MACE was used to calculate the mean nearest-neighbour distance and maximum zone-centre phonon frequency without LO shift of 9 crystals that contain sulfur with MACE-MPA-0, and the results were entered in the table. Unlike the other columns, the mean atomic mass was derived from the formula rather than calculated.

| crystal | structure | mean nearest-neighbour distance (Å) | max. phonon at Γ, no LO shift (cm⁻¹) | mean atomic mass (u) |
|---|---|---|---|---|
| K5AgS3 | P-62m | 2.8927 | 237.2 | 44.4 |
| Hg4SnS5 | R-3m | 2.7775 | 204.2 | 108.1 |
| ScRhS | half-Heusler | 2.6047 | 174.6 | 60.0 |
| Mg4Se3S | R3m | 2.5520 | 361.8 | 45.8 |
| CaZnCdS3 | P3m1 | 2.4977 | 313.2 | 52.3 |
| MgZn5Se3S3 | Pm | 2.4108 | 335.8 | 57.0 |
| TiS2 | Pca2_1 | 2.4012 | 330.7 | 37.3 |
| Zn7SeS6 | Imm2 | 2.3661 | 312.8 | 52.1 |
| Sc8Te3SO8 | P4/mmm | 2.3125 | 542.6 | 45.1 |

- A higher maximum zone-centre phonon frequency without LO shift mostly went together with a smaller mean nearest-neighbour distance.
- The tendency did not hold for Mg4Se3S and Zn7SeS6. With a higher maximum zone-centre phonon frequency without LO shift (361.8 cm⁻¹ against 312.8 cm⁻¹), Mg4Se3S nevertheless had the larger mean nearest-neighbour distance of the two (2.5520 Å against 2.3661 Å).
- The tendency did not hold for K5AgS3 and ScRhS either. Of the two, K5AgS3 had the higher maximum zone-centre phonon frequency without LO shift (237.2 cm⁻¹, against 174.6 cm⁻¹ for ScRhS), and yet the mean nearest-neighbour distance of K5AgS3, 2.8927 Å, was larger than the 2.6047 Å of ScRhS.
- The highest maximum zone-centre phonon frequency without LO shift was calculated for Sc8Te3SO8, at 542.6 cm⁻¹, and the lowest maximum zone-centre phonon frequency without LO shift for ScRhS, at 174.6 cm⁻¹.